Computed maximum atomic spin moments for a set of crystals of two elements

For 8 crystals of two elements, the maximum atomic spin moments were calculated with LDA, using VASP 6.6.1. The results are gathered in the table below. The crystal structures were relaxed beforehand with PBE+D3(BJ), a different method from the one used for these values. The mean atomic mass follows from the formula alone, so it is not among the calculated results.

```
crystal  structure  mean atomic mass (u)  max. spin moment of an atom (μB)
VO2      CdI2 type                 27.65                             0.927
CoO2     CdI2 type                 30.31                             0.559
VS2           Imma                 38.35                             0.929
TiCl3          R-3                 38.55                             0.845
VCl3           R-3                 39.32                             1.808
TiBr3          R-3                 71.89                             0.854
CrI2          P2_1                101.93                             3.604
VTe2     CdI2 type                102.05                             0.000
```

Among the crystals in the table, CrI2 has the largest maximum atomic spin moment (3.604 μB), and VTe2 has the smallest maximum atomic spin moment (0.000 μB). If we compare the maximum atomic spin moment with the mean atomic mass, no clear pattern appears in this set of crystals. The maximum atomic spin moment is almost the same for TiCl3 and TiBr3, at 0.845 μB and 0.854 μB. Their mean atomic masses, 38.55 u and 71.89 u, differ clearly.